Listed below are 6 point defects in crystals that contain gallium together with their outward shift of the neighbours and maximum shift of a host atom, as calculated with PBEsol in VASP.

\begin{tabular}{lrrrr}
\hline
crystal & crystal structure & defect & mean outward shift of neighbours (Å) & max. shift of a host atom (Å) \\
\hline
Al2Ga3Sb3As2 & R3m & Al vacancy (next to 3 As and 1 Sb), cell of 29 atoms & -0.3 & 0.913 \\
Ga4InAs5 & R3m & As vacancy (site 3 of 5), cell of 29 atoms & -0.2 & 0.484 \\
AlGa3InSb5 & R3m & Ga vacancy (site 2 of 3), cell of 29 atoms & -0.3 & 0.365 \\
AlGa2SbP2 & P3m1 & Sb-on-Al antisite, cell of 24 atoms & 0.2 & 0.277 \\
Ga2InAs3 & Pmm2 & Ga-on-In antisite, cell of 24 atoms & -0.1 & 0.135 \\
GaAlN2 & P3m1 & Al-on-Ga antisite, +0.5\% biaxial strain in the (0001) plane, cell of 36 atoms & 0.0 & 0.051 \\
\hline
\end{tabular}

On the whole, the outward shift of the neighbours is smaller in crystals whose maximum shift of a host atom is larger, although not in every case. One exception is the As vacancy in Ga4InAs5: its maximum shift of a host atom of 0.484 Å is larger than that of the Ga vacancy in AlGa3InSb5 (0.365 Å), but its outward shift of the neighbours, -0.2 Å, is larger than the -0.3 Å of the Ga vacancy in AlGa3InSb5. For the 3 crystals that contain antimony, the maximum shift of a host atom averages 0.518 Å. The other crystals in the table average 0.223 Å.